We start with 13 films with (11-20) faces. Their surface energy and work function were calculated with PBE in VASP, and the table shows the results.

```
crystal          crystal structure    film  surface energy (J/m²)  work function (eV)
B2SbAs(11-20)                  R3m   5.4 Å                    1.2                5.16
Co2NiSi6(11-20)              P-3m1   7.6 Å                    1.6                4.97
Si3SnC4(11-20)                 R3m   4.8 Å                    2.3                4.95
CoPtSi4(11-20)                R-3m   5.8 Å                    1.4                4.87
SiPb(11-20)               wurtzite   6.6 Å                    0.6                4.81
MoSiC2(11-20)                 P3m1   7.8 Å                    1.9                4.56
NiCu(11-20)                   R-3m   6.3 Å                    1.9                4.53
Ag(11-20)                      hcp   4.4 Å                    0.9                4.26
LiAuSn(11-20)             P6_3/mmc   4.7 Å                    0.6                4.07
TaC(11-20)                P6_3/mmc   3.7 Å                    2.2                3.84
ZrNbN2(11-20)                P-6m2   9.2 Å                    2.3                3.79
ZrHf3N4(11-20)                R-3m   4.8 Å                    2.7                3.59
LaCuAg(11-20)                P-6m2  11.5 Å                    1.0                3.44
```

B2SbAs(11-20) stands out with the largest work function in the table (5.16 eV), while the smallest work function belongs to LaCuAg(11-20) (3.44 eV). There is no obvious tendency connecting work function and surface energy in this table, so one cannot be used to guess the other. It helps to split the table in two. Of the crystals, 5 contain silicon, and their mean work function is 4.83 eV, whereas the other crystals have a mean of 4.08 eV.